**Volume per atom, band gap and density in a set of crystals that contain gallium**

This table holds calculated volume per atom, band gap and density for 16 crystals that contain gallium. The method was revPBE+D3(BJ), run in CP2K 2026.2. One column is different: the mean atomic mass is taken from the formula, not from the calculations.

```
crystal       structure  volume per atom (Å³)  band gap (eV)  mean atomic mass (u)  density (g/cm³)
LiGaSe2             R3m                 22.21          0.148                 58.65             4.38
GaB6Sb2As5          R3m                 15.74          0.000                 53.77             5.67
Ga2In2SbAs2P       Pmm2                 26.07          0.000                 83.96             5.35
Ga2SbAs           P-4m2                 25.53          0.000                 84.03             5.47
Al3GaP4           P-43m                 19.79          1.727                 34.32             2.88
AlGaIn2Se6        P-6m2                 24.19          0.000                 80.02             5.49
Ga4InP5           I-4m2                 20.92          1.508                 54.86             4.35
GaIn2Cu3Se6       P-4m2                 23.34          0.000                 80.32             5.71
GaN           rock salt                  9.51          0.541                 41.87             7.31
GaIn3P4           P-43m                 23.95          0.904                 67.26             4.66
GaF3               R-3c                 12.09          4.773                 31.68             4.35
GaInSbAs           Pmm2                 28.41          0.000                 95.31             5.57
GaAlN2              R3m                 10.87          2.826                 31.18             4.76
AlGa2InSe6           R3                 21.94          0.000                 75.51             5.71
Ga2O3              R-3c                  9.98          2.493                 37.49             6.24
GaInO3              R3c                 11.36          1.543                 46.51             6.80
```

Compare the mean atomic mass with the band gap. In most cases the crystal whose mean atomic mass is higher has the smaller band gap. GaIn3P4 and GaB6Sb2As5 break the pattern. With 67.26 u against 53.77 u, GaIn3P4 has the higher mean atomic mass. Its band gap of 0.904 eV is larger than the 0.000 eV of GaB6Sb2As5. GaF3 has a mean atomic mass of 31.68 u, and GaAlN2 one of 31.18 u. That is nearly the same. Yet the band gap is 4.773 eV for GaF3 and 2.826 eV for GaAlN2. Split the table in two. The 4 crystals that contain antimony have a mean band gap of 0.000 eV. The others have a mean of 1.372 eV.

A calculation cannot show that a crystal can be made. Some of those listed exist only on paper.